Calculated density of states near the Fermi level and maximum atomic spin moment of films that contain cobalt

With GPAW, the density of states near the Fermi level and maximum atomic spin moment were computed at the PBEsol level for 16 films that contain cobalt, which are collected in the following table. Prior to these calculations, all structures were relaxed with PBE.

```
crystal           crystal structure                     film  DOS within 0.2 eV of the Fermi level (states/eV per atom)  max. spin moment of an atom (μB)
ZrTiCoSi2(100)                I-4m2                    7.6 Å                                                       0.76                             0.398
VCo2Sn(110)                 Heusler                    4.3 Å                                                       1.20                             0.500
Al2CoRh(110)                 P4/mmm                    4.2 Å                                                       1.02                             0.760
AlCo(11-20)                    R-3m                    6.8 Å                                                       1.06                             1.072
AlCoCu(110)            half-Heusler                    9.8 Å                                                       1.02                             1.179
CoCu(10-10)               NiAs type                    6.5 Å                                                       1.06                             1.659
CoCu2(110)                 fluorite                    3.9 Å                                                       1.58                             1.793
Co2Rh(010)                     Immm                    5.4 Å                                                       1.84                             1.930
CoAu4(311)                        –  12 Å, Co at the surface                                                       1.00                             1.970
CoRh(11-20)                 WC type                    9.3 Å                                                       1.33                             2.059
Co2Pd3(001)                       –  10 Å, Co at the surface                                                       1.30                             2.066
Ga2FeCo3As2(001)                  –   9 Å, Fe at the surface                                                       0.92                             2.254
Fe3Co2(001)                       –   9 Å, Co at the surface                                                       1.46                             2.424
FeCoB(110)                     Fmmm                    5.4 Å                                                       0.90                             2.666
Fe3Co(010)                     Cmmm                    4.0 Å                                                       0.97                             2.682
FeCo(110)                 CsCl type                   10.0 Å                                                       0.76                             2.797
```

Of the crystals listed, 3 contain rhodium. Their mean density of states near the Fermi level is 1.40 states/eV per atom, against 1.08 states/eV per atom for the remaining entries. When the crystals are ordered by maximum atomic spin moment, the values of the density of states near the Fermi level show no clear trend.